Crystals of space group R3 that contain nitrogen: mean nearest-neighbour distance, minimum direct gap and effective electron mass

We calculate the mean nearest-neighbour distance, minimum direct gap and effective electron mass of 8 crystals of space group R3 that contain nitrogen with PBE in the unnamed plane-wave code, and the following table reports the results. Unlike the other columns, the mean atomic mass requires no calculation, since the formula determines it.

```
crystal     mean atomic mass (u)  mean nearest-neighbour distance (Å)  minimum direct gap (eV)  electron mass (mₑ)
Zr3Ge3N8                    43.1                               1.9139                     1.30                 0.4
Sc3GaIn2N6                  43.2                               2.0638                     1.58                 0.2
Hf3Ge3N8                    61.8                               1.9109                     1.26                 0.3
Sc3Al2GaN6                  28.5                               1.9621                     2.74                 0.3
Ge3Sn3N8                    49.0                               1.9115                     0.49                 0.1
Sc2AlN3                     26.5                               1.9981                     2.34                 0.8
Y2Sc3GaN6                   38.9                               2.0963                     2.09                 0.7
AlGa5N6                     38.3                               1.9403                     2.08                 0.2
```

The minimum direct gap spans a range from 0.49 eV for Ge3Sn3N8 to 2.74 eV for Sc3Al2GaN6. As a rule, though not without exception, the crystals with the larger minimum direct gap show the lower mean atomic mass. One exception concerns Sc3GaIn2N6 and Zr3Ge3N8: Sc3GaIn2N6 has the larger minimum direct gap, 1.58 eV compared with 1.30 eV, but its mean atomic mass, 43.2 u, is higher than the 43.1 u of Zr3Ge3N8. For the 3 crystals that contain germanium, the minimum direct gap averages 1.02 eV. The remaining crystals average 2.17 eV.